The table below lists the volume per atom, formation energy and density of 10 crystals that contain phosphorus, calculated with rVV10 in the unnamed code. No calculation is needed for the mean atomic mass, which is fixed by the formula of each crystal.

| crystal | structure | volume per atom (Å³) | formation energy (eV/atom) | mean atomic mass (u) | density (g/cm³) |
|---|---|---|---|---|---|
| CaCdPF | P4/nmm | 18.8 | −1.8105 | 50.6 | 4.470 |
| GaB2As2P | Amm2 | 20.7 | 0.3305 | 45.4 | 3.647 |
| ZnSb2P2I2 | R3m | 30.5 | −0.1012 | 89.2 | 4.863 |
| P2H2C9S2Cl2 | P-1 | 15.1 | 0.0603 | 18.1 | 1.987 |
| InB5PN5 | P3m1 | 10.8 | −0.1667 | 22.5 | 3.444 |
| SnPS3 | Pc | 23.7 | −0.4990 | 49.2 | 3.447 |
| AuBiPCl | R3m | 26.8 | −0.1175 | 118.1 | 7.310 |
| AlB3P2N2 | Pmm2 | 13.7 | 0.0402 | 18.7 | 2.259 |
| PH2C8SF3 | P-1 | 12.3 | −0.3625 | 14.5 | 1.962 |
| BP | Fmm2 | 17.0 | −0.0648 | 20.9 | 2.042 |

Of all entries, AuBiPCl has the highest density, at 7.310 g/cm³, while PH2C8SF3 has the lowest density, at 1.962 g/cm³. Density and mean atomic mass follow each other loosely: the crystals with a higher density are mostly those with a higher mean atomic mass. A counterexample is given by GaB2As2P and SnPS3. Although GaB2As2P has the higher density (3.647 g/cm³ against 3.447 g/cm³), a lower mean atomic mass is obtained for it (45.4 u against 49.2 u). The lower density of SnPS3 compared with GaB2As2P is due to the larger volume per atom (23.7 Å³, against 20.7 Å³). This outweighs the heavier atoms of SnPS3, because density is mean atomic mass over volume per atom. A mean density of 2.465 g/cm³ is obtained for the 3 crystals that contain sulfur, compared with 4.005 g/cm³ for the others.